Calculated maximum gap near the Fermi level, change in volume per atom and distance to the site's neighbours for point defects in crystals that contain barium

For 10 point defects in crystals that contain barium, maximum gap near the Fermi level, change in volume per atom and distance to the site's neighbours were calculated with r2SCAN, using VASP 6.6.1. The table gives the results.

```
crystal     crystal structure                      defect  max. gap near the Fermi level (eV)  change in volume (%)  mean distance to neighbours (Å)
Ba2SrHf3O9               Cmmm                     11.1% F                                 4.1                 1.113                             2.08
BaBr2                    Pnma   I-doped, cell of 24 atoms                                 4.5                 1.309                             3.56
BaZrO3       cubic perovskite                      25% Ta                                 3.6                -1.873                             2.03
Ba3HfTi2O9               Amm2                     5.56% N                                 1.1                 0.631                             2.04
BaCu2S2                I4/mmm  Rb-doped, cell of 25 atoms                                 1.1                 0.665                             3.32
BaI2                    P-62m  Br-doped, cell of 27 atoms                                 3.5                -1.180                             3.35
BaIF                   P4/nmm                     12.5% S                                 3.2                -1.257                             3.93
BaCdSbF                P4/nmm                    12.5% Si                                 0.5                -1.185                             2.74
BaCl2                fluorite   Y-doped, cell of 24 atoms                                 5.4                -3.393                             2.98
BaZrS3                   Pnma                      25% Bi                                 1.1                 2.918                             2.70
```

- Across these crystals, maximum gap near the Fermi level does not follow change in volume per atom in any clear way.
- Of all entries, Y-doped BaCl2 shows the largest maximum gap near the Fermi level (5.4 eV) and BaCdSbF with 12.5% Si the smallest (0.5 eV).
- With change in volume per atom values of -1.180 % and -1.185 %, Br-doped BaI2 and BaCdSbF with 12.5% Si are almost alike. In maximum gap near the Fermi level they are not: 3.5 eV against 0.5 eV.